## Distance to the site's neighbours and change in volume per atom across point defects in crystals that contain indium

What follows is a table of 13 point defects in crystals that contain indium, each given with its distance to the site's neighbours and change in volume per atom. None of these figures was measured: they come from calculations with r2SCAN, carried out in VASP.

| crystal | crystal structure | defect | mean distance to neighbours (Å) | change in volume (%) |
|---|---|---|---|---|
| InSb | zinc blende | Sr-doped, cell of 32 atoms | 3.149 | 2.364 |
| InP | zinc blende | Te-doped, cell of 32 atoms | 2.744 | 1.816 |
| Al3Ga2In3N8 | P3m1 | Cd-doped, cell of 48 atoms | 2.222 | 1.343 |
| AlGa2InP4 | Cm | 25% Ge | 2.441 | 1.047 |
| InAgSe2 | P3m1 | Cl-doped, cell of 36 atoms | 2.768 | 0.843 |
| LaInPt | P-62m | 16.7% Pb | 3.276 | 0.725 |
| InN | wurtzite | 5.56% C | 2.178 | 0.479 |
| Ga4In2As3N3 | Cm | 11.1% S | 2.524 | -0.049 |
| Sc4InN5 | R-3m | 6.67% O | 2.303 | -0.308 |
| AlInP2 | P-4m2 | Si-doped, cell of 32 atoms | 2.318 | -0.663 |
| ZrInFeCo | F-43m | 12.5% Ta | 2.623 | -0.802 |
| InAu3 | Pmmn | 25% Ga | 2.924 | -1.166 |
| In3SbP2 | P3m1 | Si-doped, cell of 24 atoms | 2.565 | -2.519 |

Among these crystals, Sr-doped InSb has the largest change in volume per atom, at 2.364 %, and Si-doped In3SbP2 the smallest, at -2.519 %. Within this set, change in volume per atom and distance to the site's neighbours vary without an evident link.